The values in this table are calculated formation energy and Fermi velocity for 12 crystals that contain platinum, obtained with PBEsol as implemented in VASP 6.6.1.

| crystal | structure | formation energy (eV/atom) | mean Fermi velocity (×10⁵ m/s) |
|---|---|---|---|
| Ga2Pt | antifluorite | -0.58 | 10.5 |
| Pd2Pt | P-3m1 | -0.02 | 3.1 |
| CuAuPt2 | Heusler | 0.08 | 3.2 |
| FeCoPt | I4mm | -0.05 | 2.9 |
| CePt | R-3m | -0.39 | 3.6 |
| Be2PtRu | P4/mmm | -0.49 | 4.9 |
| TaPt | P4/mmm | -0.67 | 6.3 |
| Ti2CuPt | P4mm | -0.49 | 3.5 |
| AlPt3 | Cu3Au type | -0.71 | 3.9 |
| CaCdPt2 | Heusler | -0.49 | 6.6 |
| Ni3Pt | R-3m | 0.04 | 2.7 |
| CuPtIr | P3m1 | 0.05 | 3.4 |

Across the table, the formation energy tends to be lower in crystals whose Fermi velocity is higher. CaCdPt2 departs from this pattern relative to AlPt3. Its Fermi velocity is higher, 6.6 ×10⁵ m/s against 3.9 ×10⁵ m/s, while its formation energy is higher, -0.49 eV/atom against -0.71 eV/atom. At 0.08 eV/atom, the formation energy of CuAuPt2 is the highest in the table. The lowest is that of AlPt3, at -0.71 eV/atom.